Calculated change in volume per atom and distance to the site's neighbours for point defects in crystals that contain nitrogen

The following change in volume per atom and distance to the site's neighbours of 13 point defects in crystals that contain nitrogen were calculated with UPET 0.3.1 at the PET-OMAD-S level.

| crystal | crystal structure | defect | change in volume (%) | mean distance to neighbours (Å) |
|---|---|---|---|---|
| WMo3N4 | P-6m2 | 25% S | 10.153 | 2.4780 |
| ScInN2 | P2/m | S-doped, cell of 24 atoms | 4.659 | 2.4701 |
| Zr2HfN3 | I4/mmm | P-doped, cell of 30 atoms | 3.610 | 2.4376 |
| HfTiN2 | P-3m1 | 25% C | 2.617 | 2.2320 |
| YSc4N5 | R-3m | 20% C | 2.247 | 2.3214 |
| GaAl3N4 | Cm | 8.33% Pb, +2.4% biaxial strain in the (001) plane | 2.029 | 2.1515 |
| Ca2InN | Cmcm | 25% C | 1.889 | 2.4912 |
| TaMoN2 | P6_3/mmc | 25% O | 1.744 | 2.3045 |
| LuSc2N3 | P-3m1 | 8.33% C | 0.929 | 2.2623 |
| WN | WC type | 12.5% B | 0.864 | 2.1915 |
| Ta3Mo3N4 | P4mm | 5% O | 0.050 | 2.2229 |
| NbMoN2 | P-6m2 | W-doped, cell of 32 atoms | -0.342 | 2.1612 |
| Ga4P3N | Cm | 16.7% C | -6.338 | 2.0089 |

Crystals with a larger change in volume per atom mostly have a larger distance to the site's neighbours as well, though not without exception. Compare P-doped Zr2HfN3 with Ca2InN with 25% C: the change in volume per atom is 3.610 % against 1.889 %, while the distance to the site's neighbours is 2.4376 Å against 2.4912 Å, so the distance to the site's neighbours of P-doped Zr2HfN3 is smaller despite its larger change in volume per atom. The same deviation occurs for GaAl3N4 with 8.33% Pb and LuSc2N3 with 8.33% C. With a change in volume per atom of 2.029 % against 0.929 %, GaAl3N4 with 8.33% Pb has the larger change in volume per atom, while its distance to the site's neighbours (2.1515 Å) is smaller than that of LuSc2N3 with 8.33% C (2.2623 Å). WMo3N4 with 25% S has the largest change in volume per atom in the table (10.153 %), and Ga4P3N with 16.7% C has the smallest change in volume per atom (-6.338 %).